Calculated with SevenNet-l3i5+D3(BJ) in SevenNet 0.13.0, the Debye temperature and density of 12 crystals that contain phosphorus are summarized in the following table.

| crystal | elastic Debye temperature (K) | density (g/cm³) |
|---|---|---|
| Al2AsP (P-4m2) | 411.33 | 3.105 |
| GaAlP2 (P3m1) | 430.62 | 3.261 |
| Al2PO5 (P-1) | 645.47 | 3.460 |
| Al3In2P5 (R3m) | 370.15 | 3.497 |
| Sc2AsPO8 (I-4m2) | 634.21 | 4.002 |
| AlIn2P3 (P3m1) | 331.12 | 4.096 |
| Al3Ga5As4P4 (Cm) | 346.19 | 4.154 |
| AlInPO5 (P1) | 439.12 | 4.433 |
| Ga2AsP (P-4m2) | 322.32 | 4.765 |
| B5SbAs2P2 (Imm2) | 539.70 | 4.806 |
| In2AsP (P-4m2) | 258.20 | 5.150 |
| TaNbP2 (Imm2) | 450.04 | 8.971 |

For these crystals, knowing the density gives little indication of the Debye temperature. At 8.971 g/cm³, the density of TaNbP2 is the highest in the table. That of Al2AsP, 3.105 g/cm³, is the lowest.